The values of volume per atom and density below were calculated, not measured. They cover 14 crystals that contain antimony and were obtained with SevenNet-0+D3(BJ) in SevenNet 0.13.0.

```
crystal            volume per atom (Å³)  density (g/cm³)
AgSbO3 (R-3)                      13.93            6.618
SrZnSbF (P4/nmm)                  21.58            5.650
Ga2SbAs (Pmm2)                    25.56            5.460
AlGaSbAs (Cm)                     25.57            4.763
Bi2Sb2Se3S3 (Cm)                  25.91            6.374
BiSbSe3 (P2/m)                    27.28            6.911
BiSbSe3 (P2_1/m)                  27.31            6.902
Al2GaSb3 (Imm2)                   29.09            4.652
BiSbS2I2 (Pmn2_1)                 29.45            6.095
BiSb3Te5Se (Cm)                   31.10            6.895
Bi2Sb2Te5Se (R3m)                 31.53            7.259
In2SbAs (Pmm2)                    31.63            5.595
Ga2In3Sb5 (C2)                    32.44            5.593
SbBr3 (C2/m)                      33.19            4.521
```

In these data, the density does not follow the volume per atom in any clear way. The density follows from mean atomic mass over volume per atom. For mass in u and volume in Å³, the factor 1.6605 converts the result to g/cm³. The density ranges from 4.521 g/cm³ for SbBr3 to 7.259 g/cm³ for Bi2Sb2Te5Se. For the 5 crystals that contain selenium, the mean density is 6.868 g/cm³. For the rest it is 5.439 g/cm³. Calculations of this kind do not show whether all of these crystals can be made. Some exist only on paper.